Calculated transverse speed of sound, volume per atom and elastic constant C12 for crystals of space group P-31m

With r2SCAN in the unnamed code, the transverse speed of sound, volume per atom and elastic constant C12 were calculated for 7 crystals of space group P-31m. The results are listed in the table.

| crystal | transverse speed of sound (km/s) | volume per atom (Å³) | C12 (GPa) |
|---|---|---|---|
| Mn2FeC6N6 | 3.428 | 13.315 | 45.1 |
| Mn2N | 4.155 | 9.954 | 134.6 |
| Co7Ni2 | 3.275 | 10.674 | 156.5 |
| Cr2N | 4.688 | 9.468 | 165.9 |
| Mo2N | 3.675 | 12.189 | 169.6 |
| W2N | 2.749 | 12.256 | 210.5 |
| Ni2Ir7 | 3.045 | 13.526 | 228.4 |

- In most cases, a higher transverse speed of sound goes with a smaller volume per atom. Exceptions may occur.
- Against this tendency, the volume per atom of Mn2FeC6N6 (13.315 Å³) is larger than that of Co7Ni2 (10.674 Å³), although Mn2FeC6N6 has a higher transverse speed of sound (3.428 km/s against 3.275 km/s).
- Of all entries, the volume per atom of Ni2Ir7 is largest (13.526 Å³). That of Cr2N is smallest (9.468 Å³).
- For Cr2N 9.468 Å³, Mo2N 12.189 Å³, W2N 12.256 Å³, a single element moves down its group. Each step raises the volume per atom.